**Mean nearest-neighbour distance and density for a set of crystals of space group Cm**

Calculated mean nearest-neighbour distance and density are given for 15 crystals of space group Cm, using PET-MAD-S 1.6 as implemented in UPET 0.3.1. Mean atomic masses follow directly from the chemical formulae and were not computed.

```
crystal       mean atomic mass (u)  mean nearest-neighbour distance (Å)  density (g/cm³)
Hg4Te2SeS                      146                                 2.67            7.665
Sn2Sb2Te4Se                    119                                 2.89            5.939
Zn2Cd4Te3Se3                   100                                 2.59            5.591
Ge5Sn                           80                                 2.50            5.332
Hf2Nb2Mo2C5                     72                                 2.13            9.790
Mg4Te3S                         64                                 2.63            3.473
Nb5VN3                          62                                 2.10            7.916
WSnO5                           55                                 1.90            7.069
NbMoN2                          54                                 2.18            8.624
Si3Ge4C                         48                                 2.18            4.302
ScAlGaInN4                      39                                 2.13            6.288
AlGa3PN3                        39                                 1.99            4.885
Al3Ga2InPN5                     36                                 1.97            4.668
NbVO5                           32                                 1.76            4.042
Al2PN                           25                                 2.03            2.795
```

Across the set, mean nearest-neighbour distance spans 1.76 Å (NbVO5) to 2.89 Å (Sn2Sb2Te4Se). In general, mean nearest-neighbour distance and mean atomic mass rise together in this set. This does not hold for ScAlGaInN4 and WSnO5: ScAlGaInN4 has the larger mean nearest-neighbour distance (2.13 Å against 1.90 Å), but its mean atomic mass is lower (39 u against 55 u).